### Point defects in crystals that contain oxygen and their maximum shift of a host atom and outward shift of the neighbours

This update covers 13 point defects in crystals that contain oxygen, with the maximum shift of a host atom and outward shift of the neighbours of each calculated with rigid-ion Morse in LAMMPS 22 Jul 2025.

```
crystal	crystal structure	defect	max. shift of a host atom (Å)	mean outward shift of neighbours (Å)
SnSiO4	Cmmm	Sn-on-Si antisite, +1% biaxial strain in the (001) plane, cell of 24 atoms	0.14	0.13
GeSn3O8	Cmmm	Ge-on-Sn antisite (site 1 of 2), cell of 48 atoms	0.12	-0.11
ScAlMgO4	R3m	Al-on-Sc antisite, cell of 28 atoms	0.11	-0.10
ZrTiGe2O8	Immm	Ti-on-Zr antisite, cell of 48 atoms	0.10	-0.10
SrCaTi2O6	I-42m	Sr-on-Ca antisite, cell of 40 atoms	0.10	0.06
BaSrTiO4	I4mm	Ba-on-Sr antisite, cell of 35 atoms	0.08	0.04
SiGe2SnO8	C2/m	Si-on-Ge antisite, cell of 36 atoms	0.06	-0.04
Mg3Zn5O8	Cm	Mg-on-Zn antisite (site 2 of 4), cell of 32 atoms	0.03	0.02
MgZnSn2O6	R3	Mg-on-Zn antisite, cell of 40 atoms	0.02	0.02
MgZnGe2O6	R3	Mg-on-Zn antisite, cell of 40 atoms	0.02	0.02
Zn5CoO6	Cm	Co-on-Zn antisite (site 1 of 5), cell of 36 atoms	0.02	0.02
Mg2ZnO3	P-3m1	Zn-on-Mg antisite, cell of 24 atoms	0.01	-0.01
MgNi4O5	R-3m	Mg-on-Ni antisite (site 2 of 2), cell of 40 atoms	0.01	0.01
```

We see no clear relation between the maximum shift of a host atom and the outward shift of the neighbours in this table. For the 4 crystals that contain germanium, the outward shift of the neighbours comes to -0.06 Å on average, against 0.02 Å for the remaining ones. The outward shift of the neighbours is largest for the Sn-on-Si antisite in SnSiO4 and smallest for the Ge-on-Sn antisite in GeSn3O8, with values of 0.13 Å and -0.11 Å.